Density of states near the Fermi level and density of crystals that contain germanium

We calculate the density of states near the Fermi level and density of 19 crystals that contain germanium with PBEsol, running Quantum ESPRESSO 7.5, and collect the results in this table. The calculations do not produce the mean atomic mass. We compute it from the formula.

| crystal | DOS within 0.2 eV of the Fermi level (states/eV per atom) | mean atomic mass (u) | density (g/cm³) |
|---|---|---|---|
| ZrSi3Ge2C2 (R3m) | 0.388 | 43.10 | 4.8 |
| CaPd2Ge2 (I4/mmm) | 0.513 | 79.64 | 7.2 |
| Zr2Ni2Si3Ge (Pm) | 0.558 | 57.09 | 6.3 |
| Ti4Si3Ge (P2/m) | 0.516 | 43.54 | 5.0 |
| ZrHfSiGe (Pm) | 0.297 | 92.61 | 8.8 |
| Pt6SiGe2 (P-6) | 0.215 | 149.31 | 16.6 |
| TiNbSi2Ge2 (C2) | 0.281 | 57.03 | 6.4 |
| LaMn2Ge2 (I4/mmm) | 0.651 | 78.81 | 7.5 |
| CaAl2GeO6 (Fm-3m) | 0.624 | 26.27 | 4.3 |
| PdIrGe (P4/nmm) | 0.677 | 123.76 | 13.4 |
| MnCoAgGe (F-43m) | 0.824 | 73.59 | 9.1 |
| Co3MoSi3Ge (R3) | 0.742 | 53.70 | 7.4 |
| NbMo3Si3Ge (Pm) | 0.476 | 67.21 | 7.4 |
| Ni3PtSi3Ge (Pm) | 0.294 | 66.01 | 8.5 |
| GePbAs2 (Fdd2) | 0.365 | 107.42 | 7.3 |
| GeSb (CsCl type) | 0.519 | 97.19 | 7.3 |
| InCo4Ge3 (R3) | 0.772 | 71.06 | 9.3 |
| ZrTiSi2Ge2 (C2) | 0.349 | 56.75 | 6.0 |
| SnGeSiC (P3m1) | 0.066 | 57.86 | 5.2 |

A higher mean atomic mass generally goes with a higher density in this table. GePbAs2 breaks the pattern relative to InCo4Ge3. Its mean atomic mass is higher (107.42 u against 71.06 u), while its density is lower (7.3 g/cm³ against 9.3 g/cm³). Density equals mean atomic mass over volume per atom. The mean atomic mass is higher for GePbAs2, but its volume per atom of 24.6 Å³ exceeds the 12.7 Å³ of InCo4Ge3, so GePbAs2 has the lower density. At 16.6 g/cm³, the density of Pt6SiGe2 is the highest in the table. CaAl2GeO6 sits at the other end with 4.3 g/cm³.